# Calculated ionisation energy, band gap and electron affinity of films with (11-20) faces that contain arsenic

For this exercise, the ionisation energy, band gap and electron affinity of 9 films with (11-20) faces that contain arsenic were calculated with r2SCAN, using the unnamed code, and collected in the table below. Before these calculations, the crystal structures had been relaxed with PBE.

| crystal | crystal structure | film | ionisation energy (eV) | band gap (eV) | electron affinity (eV) |
|---|---|---|---|---|---|
| Ga5AsP4(11-20) | R3m | 7.9 Å | 5.53 | 1.5 | 4.038 |
| AlGa2In2As5(11-20) | R3m | 8.4 Å | 5.29 | 1.4 | 3.887 |
| GaInAs2(11-20) | R3m | 8.4 Å | 5.20 | 1.2 | 3.955 |
| GaIn3As4(11-20) | R3m | 10.8 Å | 5.12 | 0.9 | 4.195 |
| In2AsP(11-20) | R3m | 6.4 Å | 5.28 | 0.9 | 4.416 |
| Ga2SbAs(11-20) | R3m | 10.6 Å | 4.90 | 0.7 | 4.184 |
| In5As4N(11-20) | R3m | 6.3 Å | 5.11 | 0.7 | 4.422 |
| AlBAs2(11-20) | R3m | 16.7 Å | 4.88 | 0.5 | 4.358 |
| GaInAsN(11-20) | R3m | 5.6 Å | 4.90 | 0.3 | 4.594 |

Of all entries, GaInAsN(11-20) had the largest electron affinity (4.594 eV) and AlGa2In2As5(11-20) the smallest electron affinity (3.887 eV). As a rule, though not without exceptions, the crystals with the larger band gap were those with the smaller electron affinity. Comparing In2AsP(11-20) with Ga2SbAs(11-20) gave a counterexample. The band gap of In2AsP(11-20), 0.9 eV, was larger than that of Ga2SbAs(11-20), 0.7 eV, whereas its electron affinity, 4.416 eV, was larger than the 4.184 eV found for Ga2SbAs(11-20). We split the table into the 6 crystals that contain gallium and the others. The mean electron affinity was 4.142 eV for the first group and 4.399 eV for the second.